This section reports the mean nearest-neighbour distance, density and band gap of 7 crystals that contain sulfur. The values were calculated with GPAW, using PW91. Mean atomic masses were derived from the formulas and are not outputs of the calculations.

| crystal | mean nearest-neighbour distance (Å) | mean atomic mass (u) | density (g/cm³) | band gap (eV) |
|---|---|---|---|---|
| CsLi3S2 (P-3m1) | 2.520 | 36.31 | 1.8 | 2.693 |
| ZnHgSiS4 (I-4) | 2.243 | 60.33 | 4.3 | 1.692 |
| ZnCd2SeS2 (P3m1) | 2.504 | 72.22 | 4.8 | 0.593 |
| FeS2 (Pnnm) | 2.235 | 39.99 | 4.8 | 0.849 |
| Zr4Se3S (Pm-3m) | 2.710 | 79.23 | 6.6 | 0.000 |
| AgBiS2 (R-3m) | 2.809 | 95.24 | 7.0 | 0.446 |
| TlBiS2 (R-3m) | 2.951 | 119.37 | 7.2 | 0.409 |

The smallest band gap was calculated for Zr4Se3S, 0.000 eV, whereas CsLi3S2 reaches the largest band gap in the set, 2.693 eV. The densities roughly run against the band gaps, with the lower densities found mostly among the crystals of larger band gap. Compare AgBiS2 and Zr4Se3S: the band gap is larger for AgBiS2 (0.446 eV against 0.000 eV), whereas the density of AgBiS2 is higher (7.0 g/cm³ against 6.6 g/cm³). This does not follow the tendency.